**Computed electron affinity, effective hole mass and minimum direct gap for sheets that contain sulfur**

Runs in VASP with r2SCAN+rVV10 gave the electron affinity, effective hole mass and minimum direct gap of the 9 sheets that contain sulfur listed in the table. Before these runs, the structures had been relaxed using r2SCAN+D3(BJ).

```json
[
  {"crystal": "InS", "form": "2 layers", "electron affinity (eV)": 4.5, "hole mass (mₑ)": 4.59, "minimum direct gap (eV)": 1.9},
  {"crystal": "PtSn2S6", "form": "single layer", "electron affinity (eV)": 4.9, "hole mass (mₑ)": 0.50, "minimum direct gap (eV)": 2.2},
  {"crystal": "WSeS", "form": "single layer", "electron affinity (eV)": 3.8, "hole mass (mₑ)": 0.41, "minimum direct gap (eV)": 1.8},
  {"crystal": "W2SeS3", "form": "single layer", "electron affinity (eV)": 3.8, "hole mass (mₑ)": 0.41, "minimum direct gap (eV)": 1.9},
  {"crystal": "WS2", "form": "2 layers", "electron affinity (eV)": 4.0, "hole mass (mₑ)": 0.92, "minimum direct gap (eV)": 1.9},
  {"crystal": "Hf2Se3S", "form": "single layer", "electron affinity (eV)": 5.0, "hole mass (mₑ)": 0.21, "minimum direct gap (eV)": 1.1},
  {"crystal": "LuBiS2O", "form": "2 layers", "electron affinity (eV)": 4.2, "hole mass (mₑ)": 0.09, "minimum direct gap (eV)": 0.8},
  {"crystal": "Mo2SeS3", "form": "2 layers", "electron affinity (eV)": 4.1, "hole mass (mₑ)": 0.95, "minimum direct gap (eV)": 1.7},
  {"crystal": "Hf2Sn2Se5S3", "form": "single layer", "electron affinity (eV)": 5.2, "hole mass (mₑ)": 0.34, "minimum direct gap (eV)": 1.6}
]
```

The effective hole mass ranged from 0.09 mₑ for LuBiS2O up to 4.59 mₑ for InS. In most cases, a crystal with a larger minimum direct gap also showed a larger effective hole mass. W2SeS3 and Mo2SeS3 were one exception. Although W2SeS3 had the larger minimum direct gap (1.9 eV, against 1.7 eV for Mo2SeS3), its effective hole mass of 0.41 mₑ was smaller than the 0.95 mₑ of Mo2SeS3.